Point defects in crystals that contain selenium: maximum gap near the Fermi level and maximum shift of a host atom

This entry collects the maximum gap near the Fermi level and maximum shift of a host atom of 17 point defects in crystals that contain selenium. The values are results of rev-vdW-DF2 calculations performed with VASP.

| crystal | crystal structure | defect | max. gap near the Fermi level (eV) | max. shift of a host atom (Å) |
|---|---|---|---|---|
| Bi2Sb2Te5Se | Pm | Bi-on-Sb antisite (next to 1 Se and 5 Te), cell of 30 atoms | 0.24 | 0.1 |
| MoSe2 | P6_3/mmc | Mo-on-Se antisite, +3.6% biaxial strain in the (0001) plane, cell of 24 atoms | 0.25 | 0.1 |
| PtSnSe3S | Pm | O interstitial, cell of 25 atoms | 0.26 | 0.4 |
| Ge2SeS | Pmn2_1 | Ge interstitial, cell of 33 atoms | 0.26 | 1.4 |
| MoSeS | P-3m1 | H interstitial, +3.6% biaxial strain in the (0001) plane, cell of 25 atoms | 0.27 | 0.0 |
| WMoSe4 | P-6m2 | Mo vacancy, cell of 23 atoms | 0.31 | 0.1 |
| SnSeS | P3m1 | Se-on-S antisite (site 3 of 4), cell of 36 atoms | 0.32 | 0.0 |
| WMoTe2Se2 | P3m1 | H interstitial, cell of 25 atoms | 0.33 | 0.1 |
| WTeSe | P-6m2 | Te vacancy, cell of 23 atoms | 0.33 | 0.2 |
| WMoSeS3 | P3m1 | W-on-S antisite (site 2 of 3), cell of 24 atoms | 0.37 | 0.1 |
| W2TeSe3 | P3m1 | Se vacancy (site 2 of 3), cell of 23 atoms | 0.52 | 0.1 |
| GeSb2Se4 | – | Sb vacancy (site 2 of 2), sheet, cell of 27 atoms | 0.53 | 0.2 |
| Mo2TeSe2S | P3m1 | S-on-Te antisite, cell of 24 atoms | 0.54 | 0.1 |
| WSeS | P3m1 | S interstitial, cell of 37 atoms | 0.55 | 1.5 |
| W2Mo2Te5Se3 | P3m1 | W-on-Mo antisite (site 1 of 2), cell of 36 atoms | 0.58 | 0.0 |
| PtSnSe2S2 | P2/m | Pt-on-Se antisite, cell of 24 atoms | 0.61 | 0.5 |
| WMo3Te6Se2 | Pm | Te-on-Se antisite (next to 1 Mo and 2 W), cell of 24 atoms | 0.70 | 0.1 |

The values of maximum gap near the Fermi level lie between 0.24 eV, found for the Bi-on-Sb antisite in Bi2Sb2Te5Se, and 0.70 eV, found for the Te-on-Se antisite in WMo3Te6Se2. No clear relation between the maximum shift of a host atom and the maximum gap near the Fermi level can be discerned in this table.